This table covers 10 crystals that contain silver. For each, the minimum direct gap, volume per atom, minimum optical phonon frequency and maximum zone-centre phonon frequency without LO shift were computed with PBE+D3. CP2K 2026.2 was used.

\begin{tabular}{lrrrr}
\hline
crystal & minimum direct gap (eV) & volume per atom (Å³) & min. optical phonon at Γ (cm⁻¹) & max. phonon at Γ, no LO shift (cm⁻¹) \\
\hline
LiAgH2 (R-3m) & 1.01 & 10.274 & 172 & 1673 \\
Al2CuAgS4 (I-4) & 1.67 & 19.467 & 68 & 454 \\
Ag2S (Pn-3m) & 1.52 & 26.281 & 32 & 373 \\
LiIn2AgSe4 (I-4) & 0.78 & 26.874 & 37 & 354 \\
LiIn2AgTe4 (I-4) & 0.78 & 33.130 & 32 & 338 \\
Ag2PbAsI (P3m1) & 0.66 & 27.921 & 20 & 185 \\
Cs2InAgBr6 (Fm-3m) & 0.22 & 34.712 & 29 & 163 \\
KCuAgI3 (Pmm2) & 1.34 & 34.265 & 22 & 147 \\
CuAgHgI4 (P222) & 0.56 & 35.542 & -76 & 129 \\
AgI (P4/nmm) & 1.32 & 31.736 & 11 & 120 \\
\hline
\end{tabular}

At the top of the range in volume per atom stands CuAgHgI4, with 35.542 Å³. At the bottom stands LiAgH2, with 10.274 Å³. The maximum zone-centre phonon frequency without LO shift and the volume per atom tend to move in opposite directions. A higher maximum zone-centre phonon frequency without LO shift is mostly found with a smaller volume per atom. Against this tendency, the volume per atom of Cs2InAgBr6 (34.712 Å³) is larger than that of AgI (31.736 Å³), although Cs2InAgBr6 has a higher maximum zone-centre phonon frequency without LO shift (163 cm⁻¹ against 120 cm⁻¹). The crystals that contain iodine number 4. A mean volume per atom of 32.366 Å³ is found for them, against 25.123 Å³ for the rest.

Some phonon frequencies in the table are listed as negative. These are imaginary frequencies, and they show that the structure is unstable in this form.